### Table of lattice parameter a, effective electron mass and formation energy for crystals of space group Cmmm that contain oxygen

Using GPAW 26.7.0 and PBEsol, we calculated the lattice parameter a, effective electron mass and formation energy for 18 crystals of space group Cmmm that contain oxygen, and the table shows the results. Mean atomic masses need no calculations of this kind, since the formula fixes them.

```
crystal     a (Å)  electron mass (mₑ)  mean atomic mass (u)  formation energy (eV/atom)
WTeO6       7.309               0.384                    51                       -1.54
MoTe2O9     7.225               0.360                    41                       -1.22
LaNbO4      7.216               0.754                    49                       -2.95
TaSbO4      7.048               0.390                    61                       -2.07
NbSbO4      7.008               0.225                    46                       -2.00
SnTeO4      6.938               0.440                    52                       -1.30
LuNbO4      6.822               0.814                    55                       -3.09
HfSnO4      6.785               0.336                    60                       -2.63
NbInO4      6.750               0.638                    45                       -2.27
TiSnS2O2    6.726               0.403                    44                       -1.41
ScNbO4      6.637               0.823                    34                       -3.12
ZrSiO4      6.373               0.563                    31                       -2.93
HfSiO4      6.364               0.519                    45                       -2.95
Ge3SnO8     6.347               0.202                    39                       -1.73
TiSiO4      6.252               0.816                    23                       -2.86
SiGeO4      6.084               0.332                    27                       -2.22
Si3SnO8     6.058               0.354                    28                       -2.39
Ba3Ti2PbO9  5.752               0.489                    57                       -2.69
```

ScNbO4 has the largest effective electron mass in the table, at 0.823 mₑ, and Ge3SnO8 the smallest, at 0.202 mₑ. There is a clear tendency here for a higher formation energy to come with a smaller effective electron mass. SnTeO4 and HfSnO4 go against this trend. SnTeO4 has the higher formation energy (-1.30 eV/atom against -2.63 eV/atom), yet its effective electron mass is larger, at 0.440 mₑ against 0.336 mₑ. Split the table in two. The 5 crystals that contain niobium average 0.651 mₑ in effective electron mass, the others 0.430 mₑ. The series TiSiO4 0.816 mₑ, ZrSiO4 0.563 mₑ, HfSiO4 0.519 mₑ changes just one element, moving down a group, and the effective electron mass decreases at every step.